The table lists the volume per atom and effective hole mass of 7 crystals that contain sulfur, calculated with PBE in CP2K.

```
crystal     structure  volume per atom (Å³)  hole mass (mₑ)
CaSO4          Pmn2_1                 13.60           3.074
Mg4TeSeS2        Cmmm                 21.41           0.342
NaYS2            R-3m                 23.09           0.575
Ca2SeS         P4/mmm                 25.17           0.439
InHgAsS3           Cc                 26.55           0.574
Pb5Te4S        I4/mmm                 34.19           0.106
LiY3TeSeS3        P-6                 36.80           0.819
```

The largest volume per atom belongs to LiY3TeSeS3 (36.80 Å³), the smallest volume per atom to CaSO4 (13.60 Å³). No clear link between volume per atom and effective hole mass appears here.